For 16 crystals that contain oxygen I computed volume per atom, band gap and density at the PBEsol level in VASP 6.6.1. The table gives the values.

\begin{tabular}{lrrr}
\hline
crystal & volume per atom (Å³) & band gap (eV) & density (g/cm³) \\
\hline
Si3GeO8 (Cm) & 9.111 & 4.422 & 4.3 \\
Al3GaCu4O8 (C2/m) & 10.185 & 1.690 & 5.4 \\
La2YScBe4O10 (P1) & 10.650 & 4.228 & 5.3 \\
HfVO4 (P-42\_1m) & 10.982 & 0.000 & 7.4 \\
WMoP2O10 (P4mm) & 11.440 & 0.000 & 5.2 \\
LaYTi2O6 (I-42m) & 11.553 & 0.000 & 6.0 \\
Fe2SnPbO6 (R3) & 11.807 & 0.360 & 7.5 \\
MgHgO2 (Pmmn) & 12.204 & 0.000 & 8.7 \\
Ba2CaTi4PbO12 (I4mm) & 12.300 & 1.754 & 6.1 \\
ZnCd4O5 (R-3m) & 12.351 & 0.000 & 8.0 \\
BaMgSn2O6 (P4/mmm) & 13.327 & 1.260 & 6.2 \\
BaTa2PbO6 (P4/mmm) & 13.364 & 0.000 & 10.0 \\
Mg2AgBiO4 (Pmc2\_1) & 13.377 & 0.000 & 6.7 \\
Cd2GeO4 (I-42d) & 14.382 & 1.041 & 6.0 \\
ZrO2 (C2/m) & 14.717 & 4.394 & 4.6 \\
CsRbW4O12 (F-43m) & 15.335 & 0.000 & 6.9 \\
\hline
\end{tabular}

The highest density in the table belongs to BaTa2PbO6 (10.0 g/cm³), the lowest to Si3GeO8 (4.3 g/cm³). As a rule, the density is lower where the band gap is larger, though not in every case.

BaMgSn2O6 and WMoP2O10 are an exception. BaMgSn2O6 has the larger band gap (1.260 eV against 0.000 eV). Yet its density is higher, at 6.2 g/cm³ against 5.2 g/cm³. Likewise, Fe2SnPbO6 does not follow the tendency when compared with LaYTi2O6. With 0.360 eV it has the larger band gap (against 0.000 eV for LaYTi2O6), while its density is higher than that of LaYTi2O6, at 7.5 g/cm³ versus 6.0 g/cm³. I separated the 3 crystals that contain lead from the rest. Their mean density is 7.9 g/cm³, that of the rest 6.2 g/cm³.